Crystals of two elements and their elastic constant C44, Young's modulus and volume per atom

This table covers 7 crystals of two elements. For each, it gives the elastic constant C44, Young's modulus and volume per atom. We calculated them with PBE in GPAW.

| crystal | structure | C44 (GPa) | Young's modulus (GPa) | volume per atom (Å³) |
|---|---|---|---|---|
| Na2Te | P6_3/mmc | 10.36 | 16 | 28.329 |
| MgCd3 | P-6m2 | 9.25 | 26 | 22.188 |
| YH3 | ReO3 type | 4.76 | 39 | 19.134 |
| BeSe | zinc blende | 65.34 | 129 | 17.446 |
| WMo2 | I4/mmm | 116.16 | 335 | 15.879 |
| TiC | zinc blende | 59.50 | 108 | 13.222 |
| WN | wurtzite | 59.45 | 201 | 11.851 |

In this table, the volume per atom of Na2Te is the largest, at 28.329 Å³. That of WN is the smallest, at 11.851 Å³. There is an inverse trend between the volume per atom and the Young's modulus. Crystals with a larger volume per atom mostly show a lower Young's modulus. BeSe and TiC go against this trend. BeSe has the larger volume per atom of the two, 17.446 Å³ against 13.222 Å³. Yet its Young's modulus is higher: 129 GPa against 108 GPa.